For 14 films that contain tantalum, I calculated the surface energy and work function with PBEsol in VASP. The results are in the table below.

```json
[
  {"crystal": "TiTaC2(11-20)", "crystal structure": "R-3m", "film": "6.2 Å", "surface energy (J/m²)": 3.89, "work function (eV)": 4.128},
  {"crystal": "TaB(001)", "crystal structure": "Cmcm", "film": "7.9 Å", "surface energy (J/m²)": 3.80, "work function (eV)": 3.734},
  {"crystal": "Ta2C(11-20)", "crystal structure": "CdI2 type", "film": "4.6 Å", "surface energy (J/m²)": 3.70, "work function (eV)": 3.728},
  {"crystal": "Ta2W2Mo(010)", "crystal structure": "Fmm2", "film": "9.1 Å", "surface energy (J/m²)": 3.03, "work function (eV)": 4.831},
  {"crystal": "Ta5Nb(100)", "crystal structure": "P2/m", "film": "5.7 Å", "surface energy (J/m²)": 2.92, "work function (eV)": 3.752},
  {"crystal": "TiTaAl2Ru4(11-20)", "crystal structure": "R-3m", "film": "8.6 Å", "surface energy (J/m²)": 2.76, "work function (eV)": 4.678},
  {"crystal": "TaP(110)", "crystal structure": "I4_1md", "film": "7.0 Å", "surface energy (J/m²)": 2.63, "work function (eV)": 4.216},
  {"crystal": "TaWMo2Si8(010)", "crystal structure": "Cmm2", "film": "11.8 Å", "surface energy (J/m²)": 2.51, "work function (eV)": 4.462},
  {"crystal": "TaC(110)", "crystal structure": "zinc blende", "film": "5.1 Å", "surface energy (J/m²)": 2.37, "work function (eV)": 4.089},
  {"crystal": "TaNbSb2(100)", "crystal structure": "Imm2", "film": "9.2 Å", "surface energy (J/m²)": 1.98, "work function (eV)": 4.549},
  {"crystal": "TiTaVC3(110)", "crystal structure": "I4mm", "film": "6.5 Å", "surface energy (J/m²)": 1.60, "work function (eV)": 3.790},
  {"crystal": "BaTaS3(10-10)", "crystal structure": "P6_3/mmc", "film": "17.6 Å", "surface energy (J/m²)": 0.29, "work function (eV)": 3.083},
  {"crystal": "TaTe4(110)", "crystal structure": "P4/mcc", "film": "9.2 Å", "surface energy (J/m²)": 0.23, "work function (eV)": 4.114},
  {"crystal": "TaNbSe8(100)", "crystal structure": "P422", "film": "5.9 Å", "surface energy (J/m²)": 0.19, "work function (eV)": 4.468}
]
```

The work function ranges from 3.083 eV for BaTaS3(10-10) to 4.831 eV for Ta2W2Mo(010). In this table, the work function and the surface energy do not appear to be related in any clear way. For TiTaC2(11-20) and TaC(110), the work function hardly differs (4.128 eV against 4.089 eV), while the surface energy differs clearly (3.89 J/m² against 2.37 J/m²).